We have now completed PBE calculations in VASP for 10 crystals of the Cu3Au type, and the table below gives the resulting product of resistivity and mean free path, lattice parameter a, Drude plasma energy and Fermi velocity for each of them.

```json
[
  {"crystal": "AlAg3", "resistivity × mean free path (×10⁻¹⁶ Ω m²)": 8.876, "a (Å)": 4.093, "Drude plasma energy (eV)": 8.264, "mean Fermi velocity (×10⁵ m/s)": 11.8},
  {"crystal": "LiAu3", "resistivity × mean free path (×10⁻¹⁶ Ω m²)": 12.251, "a (Å)": 4.056, "Drude plasma energy (eV)": 6.370, "mean Fermi velocity (×10⁵ m/s)": 8.4},
  {"crystal": "LuAl3", "resistivity × mean free path (×10⁻¹⁶ Ω m²)": 12.418, "a (Å)": 4.192, "Drude plasma energy (eV)": 6.052, "mean Fermi velocity (×10⁵ m/s)": 7.0},
  {"crystal": "AgMo3", "resistivity × mean free path (×10⁻¹⁶ Ω m²)": 7.574, "a (Å)": 3.995, "Drude plasma energy (eV)": 6.591, "mean Fermi velocity (×10⁵ m/s)": 6.1},
  {"crystal": "PtW3", "resistivity × mean free path (×10⁻¹⁶ Ω m²)": 6.283, "a (Å)": 3.989, "Drude plasma energy (eV)": 7.085, "mean Fermi velocity (×10⁵ m/s)": 6.1},
  {"crystal": "LaIn3", "resistivity × mean free path (×10⁻¹⁶ Ω m²)": 12.250, "a (Å)": 4.794, "Drude plasma energy (eV)": 5.635, "mean Fermi velocity (×10⁵ m/s)": 5.9},
  {"crystal": "CoW3", "resistivity × mean free path (×10⁻¹⁶ Ω m²)": 5.017, "a (Å)": 3.902, "Drude plasma energy (eV)": 7.054, "mean Fermi velocity (×10⁵ m/s)": 4.5},
  {"crystal": "InPt3", "resistivity × mean free path (×10⁻¹⁶ Ω m²)": 9.803, "a (Å)": 4.049, "Drude plasma energy (eV)": 4.775, "mean Fermi velocity (×10⁵ m/s)": 3.8},
  {"crystal": "Co3Rh", "resistivity × mean free path (×10⁻¹⁶ Ω m²)": 5.354, "a (Å)": 3.624, "Drude plasma energy (eV)": 6.525, "mean Fermi velocity (×10⁵ m/s)": 2.8},
  {"crystal": "TaCo3", "resistivity × mean free path (×10⁻¹⁶ Ω m²)": 9.827, "a (Å)": 3.634, "Drude plasma energy (eV)": 4.263, "mean Fermi velocity (×10⁵ m/s)": 2.5}
]
```

In most cases, the crystals whose product of resistivity and mean free path is larger are also those whose lattice parameter a is larger. The comparison between TaCo3 and AgMo3 runs the other way. Although the product of resistivity and mean free path of TaCo3 is larger, at 9.827 ×10⁻¹⁶ Ω m² against 7.574 ×10⁻¹⁶ Ω m², its lattice parameter a is smaller, at 3.634 Å against 3.995 Å. Of all the entries, LaIn3 shows the largest lattice parameter a, namely 4.794 Å, and Co3Rh the smallest, namely 3.624 Å. Taking the mean lattice parameter a separately, we obtain 3.720 Å for the 3 crystals that contain cobalt and 4.167 Å for all others.